Calculated with PBEsol in VASP, the elastic constant C12 and density of 8 crystals that contain vanadium are summarized in the following table.

| crystal | C12 (GPa) | density (g/cm³) |
|---|---|---|
| HfVN2 (P-6m2) | 184.61 | 10.835 |
| NbV2W (Heusler) | 172.00 | 10.710 |
| V2In (I4/mmm) | 119.21 | 7.714 |
| Nb3VC4 (Pm-3m) | 117.46 | 7.440 |
| V3Co (Pm-3n) | 125.77 | 7.271 |
| VAlFe2 (Heusler) | 136.52 | 7.021 |
| Ba2VSbO6 (P4/mmm) | 89.90 | 6.740 |
| Li2NbVO6 (R-3) | 58.19 | 4.295 |

Crystals with a higher elastic constant C12 tend to have a higher density as well. One departure from this trend involves VAlFe2 and V2In: although the elastic constant C12 of VAlFe2 is higher (136.52 GPa versus 119.21 GPa), its density, 7.021 g/cm³, is lower than that of V2In, 7.714 g/cm³. At 184.61 GPa, the elastic constant C12 of HfVN2 is the highest in the table. That of Li2NbVO6, 58.19 GPa, is the lowest.